This table contains 14 crystals that contain sulfur. For each, the elastic constant C13 and minimum direct gap were calculated with PBE in VASP. Whether each of these crystals can be made is not settled by such calculations, and some of them exist only on paper.

| crystal | C13 (GPa) | minimum direct gap (eV) |
|---|---|---|
| Cd6TeSe2S3 (P31m) | 33 | 0.505 |
| PtSn3S8 (R-3m) | 19 | 1.095 |
| AlInS3 (P6_3/mmc) | 44 | 1.012 |
| MgGeSeS (R3m) | 33 | 1.159 |
| Ti3PtS8 (R-3m) | 20 | 0.162 |
| SnPb2SeS2 (P3m1) | 28 | 0.145 |
| Sr2PtSO6 (I4/m) | 80 | 1.658 |
| Be2Hg2SeS3 (P3m1) | 43 | 0.455 |
| Mg2TeS (R3m) | 27 | 1.440 |
| Mg3Te2S (I-4m2) | 34 | 2.030 |
| KNa2PS4 (I-42m) | 16 | 2.640 |
| Sc2CdS4 (I-4) | 20 | 2.627 |
| LiInS2 (I-42d) | 32 | 2.167 |
| YAgS2 (R-3m) | 45 | 2.249 |

Of all entries, Sr2PtSO6 has the highest elastic constant C13 (80 GPa) and KNa2PS4 the lowest elastic constant C13 (16 GPa). The table shows no clear relation between the elastic constant C13 and the minimum direct gap.